Volume per atom, maximum atomic spin moment and density across a set of crystals that contain germanium

For 11 crystals that contain germanium, we calculated the volume per atom, maximum atomic spin moment and density with PBEsol, running VASP. Here is what came out. Unlike the other columns, the mean atomic mass comes straight from the formula rather than from the calculations.

```
crystal,structure,volume per atom (Å³),max. spin moment of an atom (μB),density (g/cm³),mean atomic mass (u)
Co8Si7Ge,Cm,11.466,0.2,6.70,46.3
CeCu2Ge2,I4/mmm,16.844,0.4,8.13,82.5
V3GeS8,Immm,17.758,0.5,3.76,40.2
Nb4Co7Ge6,Im-3m,13.123,0.6,9.08,71.8
Co5Pt3SiGe3,P3m1,12.656,0.7,12.31,93.8
Mn3Ge,Pm-3n,11.167,0.8,8.83,59.4
Co3SiGe,P3m1,11.969,0.8,7.70,55.5
Co5Ni2SiGe3,P-6m2,11.595,0.9,8.57,59.8
Fe6Si3Ge2Sn,P3m1,13.548,1.1,6.98,56.9
MnFeGe4,I422,13.905,1.4,7.99,66.9
CrFeCo4Ge2,R-3m,11.346,2.8,8.94,61.1
```

We see no clear relation between the maximum atomic spin moment and the volume per atom in this table.

Whether all of these crystals can be made is not something these calculations tell us, and some are known only on paper.